**Calculated maximum shift of a host atom and outward shift of the neighbours for point defects in crystals that contain chlorine**

Below are 6 point defects in crystals that contain chlorine. Their maximum shift of a host atom and outward shift of the neighbours come from calculations with SevenNet-l3i5, run in SevenNet 0.13.0.

```
crystal    crystal structure                                                defect  max. shift of a host atom (Å)  mean outward shift of neighbours (Å)
Li4BrCl3                R-3m                   Cl-on-Br antisite, cell of 32 atoms                          0.082                                 −0.08
BaBrCl                P4/nmm                          Br vacancy, cell of 23 atoms                          0.162                                 −0.04
Na6BrCl5                C2/m  Na vacancy (next to 1 Br and 5 Cl), cell of 35 atoms                          0.173                                  0.13
Na3I2Cl                P-3m1   Na vacancy (next to 3 Cl and 3 I), cell of 23 atoms                          0.207                                  0.09
Sr2CrClO4               Pbcm             O vacancy (site 2 of 2), cell of 31 atoms                          0.264                                  0.26
CaClF               P6_3/mmc                          Ca vacancy, cell of 23 atoms                          0.283                                  0.28
```

The maximum shift of a host atom is largest for the Ca vacancy in CaClF (0.283 Å) and smallest for the Cl-on-Br antisite in Li4BrCl3 (0.082 Å). For most crystals here, the maximum shift of a host atom and the outward shift of the neighbours change in the same direction. A larger maximum shift of a host atom usually comes with a larger outward shift of the neighbours. The Na vacancy in Na3I2Cl and the Na vacancy in Na6BrCl5 go against this tendency. The Na vacancy in Na3I2Cl has the larger maximum shift of a host atom of the two (0.207 Å and 0.173 Å), but its outward shift of the neighbours of 0.09 Å is smaller than that of the Na vacancy in Na6BrCl5, which is 0.13 Å. The 3 crystals that contain bromine have a mean maximum shift of a host atom of 0.139 Å. For the rest, the mean is 0.251 Å.